Listed here are 7 films with (110) faces that contain copper with their mean nearest-neighbour distance and surface energy, each obtained from a PET-OMAD-S calculation in UPET.

```
crystal	crystal structure	film	mean nearest-neighbour distance (Å)	surface energy (J/m²)
AlCu2Mo(110)	P4/mmm	7.9 Å	2.485	1.70
CuBr(110)	zinc blende	11.9 Å	2.364	-0.04
In4Cu(110)	Ccce	5.5 Å	2.637	0.47
Al2Cu(110)	antifluorite	8.1 Å	2.466	1.42
CuI(110)	zinc blende	14.7 Å	2.546	0.16
Ti2CuAu(110)	P4mm	4.5 Å	2.536	1.73
Zr2CuOs(110)	P4/mmm	4.6 Å	2.640	1.53
```

In this table, mean nearest-neighbour distance and surface energy show no clear relation to each other. At 1.73 J/m², the surface energy of Ti2CuAu(110) is the highest in the set, while CuBr(110) comes lowest with -0.04 J/m².